We calculated the mean nearest-neighbour distance and density of 12 crystals that contain rhodium with PET-OMat-S as implemented in UPET 0.3.1, and the table that follows reports the values obtained. The mean atomic mass in the table is not a result of the calculations but follows directly from the chemical formula.

\begin{tabular}{lrrrr}
\hline
crystal & structure & mean nearest-neighbour distance (Å) & density (g/cm³) & mean atomic mass (u) \\
\hline
Al3Cu2Rh & Fmm2 & 2.48 & 6.085 & 51.8 \\
MgRhGe3 & I4mm & 2.59 & 6.119 & 69.0 \\
Rh2O3 & R-3c & 2.05 & 7.789 & 50.8 \\
Al3Rh2Ru & P4/mmm & 2.58 & 7.948 & 64.6 \\
YRh2 & cubic Laves & 2.82 & 9.121 & 98.2 \\
Co6RhRu & Pmm2 & 2.49 & 9.816 & 69.7 \\
ZrRh2Sn & Heusler & 2.83 & 9.942 & 103.9 \\
Cu2Rh & I4/mmm & 2.57 & 10.035 & 76.7 \\
NdRh3C & Pm-3m & 2.29 & 10.241 & 93.0 \\
Co9Rh2Ir & P-62m & 2.49 & 10.786 & 77.4 \\
GdRh2 & cubic Laves & 2.83 & 11.105 & 121.0 \\
RhRu & P2/m & 2.67 & 12.180 & 102.0 \\
\hline
\end{tabular}

The mean atomic mass and the mean nearest-neighbour distance broadly rise together: crystals whose mean atomic mass is higher usually also have a larger mean nearest-neighbour distance. One pair that departs from this trend is NdRh3C and Al3Rh2Ru. Although the mean atomic mass of NdRh3C is higher (93.0 u compared with 64.6 u), its mean nearest-neighbour distance of 2.29 Å is smaller than the 2.58 Å found for Al3Rh2Ru.